We calculate the density, band gap and lattice parameter c of 7 crystals of space group Pmn2_1 that contain nitrogen with r2SCAN, running the unnamed code, and collect the results in this table.

```
crystal,density (g/cm³),band gap (eV),c (Å)
In2PN,5.68,0.0,6.2184
SiCN2,3.17,2.0,6.1286
InAlN2,5.53,1.5,5.2815
Hf3MoN4,12.50,0.0,5.2250
W3MoN4,14.38,0.0,4.9463
TiWN,11.33,0.0,4.7021
HfTiN,9.62,0.0,5.0741
```

The table's largest lattice parameter c belongs to In2PN (6.2184 Å), its smallest to TiWN (4.7021 Å). A higher density generally goes with a smaller lattice parameter c in this table. The tendency does not hold for In2PN and SiCN2. Although In2PN has a higher density (5.68 g/cm³, against 3.17 g/cm³ for SiCN2), its lattice parameter c of 6.2184 Å is larger than the 6.1286 Å of SiCN2.